This memo covers 6 films with (111) faces. For each one the table gives density of states near the Fermi level and net spin moment per atom, as calculated with HSE06 in the unnamed plane-wave code. The geometries were taken as relaxed with PBEsol, a different method from the one used for these results.

```
crystal                             film  DOS within 0.2 eV of the Fermi level (states/eV per atom)  net moment per atom (μB)
Zn2Co3Pt15(111)  11 Å, Zn at the surface                                                        0.5                     0.550
Ti2Co3Pt15(111)  11 Å, Ti at the surface                                                        0.6                     0.527
Mn4Fe4N(111)      8 Å, Fe at the surface                                                        0.3                     2.700
Fe2Co3Pt15(111)  11 Å, Fe at the surface                                                        0.5                     0.964
CoPt3(111)       11 Å, Co at the surface                                                        0.5                     0.791
Mn8N(111)         8 Å, Mn at the surface                                                        0.2                     3.091
```

Sorting by density of states near the Fermi level mostly sorts by net spin moment per atom in reverse: crystals with a higher density of states near the Fermi level generally show a smaller net spin moment per atom. For density of states near the Fermi level, the range runs from 0.2 states/eV per atom for Mn8N(111) up to 0.6 states/eV per atom for Ti2Co3Pt15(111).